# Crystals of three elements: volume per atom, elastic constant C12, elastic constant C11 and elastic constant C44

The following values are calculated, not measured: volume per atom, elastic constant C12, elastic constant C11 and elastic constant C44 for 11 crystals of three elements, obtained with PET-OMat-S in UPET.

| crystal | volume per atom (Å³) | C12 (GPa) | C11 (GPa) | C44 (GPa) |
|---|---|---|---|---|
| Fe6Ni5Pt (P4/mmm) | 11.7 | -40.21 | 256 | 120.61 |
| Si2Ge7Sn (R3m) | 24.3 | 29.60 | 115 | 35.47 |
| Ga2FeSe4 (I-42m) | 24.9 | 32.03 | 55 | 25.75 |
| VGeN2 (R-3m) | 10.3 | 46.14 | 297 | 90.11 |
| ZnRuP2 (R3m) | 19.1 | 103.85 | 108 | 0.63 |
| Ta2AlC (R3m) | 14.5 | 106.92 | 333 | 127.41 |
| Ti5C2N3 (P-6m2) | 10.2 | 128.64 | 433 | 37.72 |
| Mn2AlAu (P4/mmm) | 15.0 | 138.17 | 90 | 66.14 |
| Al3BN4 (P-43m) | 9.4 | 143.81 | 368 | 212.17 |
| TiMo2N3 (P-6m2) | 10.0 | 180.62 | 544 | 158.04 |
| PdWSi (I4mm) | 14.5 | 266.44 | 176 | 90.52 |

On the whole, the volume per atom runs against the elastic constant C11: where the elastic constant C11 is higher, the volume per atom is usually smaller. Compare Si2Ge7Sn with Mn2AlAu. The elastic constant C11 is 115 GPa for Si2Ge7Sn and 90 GPa for Mn2AlAu, so it is higher for Si2Ge7Sn, yet the volume per atom of Si2Ge7Sn, 24.3 Å³, is larger than the 15.0 Å³ of Mn2AlAu. Of the crystals listed, 4 contain nitrogen. Their mean volume per atom is 10.0 Å³, while the others have a mean of 17.7 Å³. Al3BN4 shows the smallest volume per atom (9.4 Å³), and Ga2FeSe4 the largest (24.9 Å³).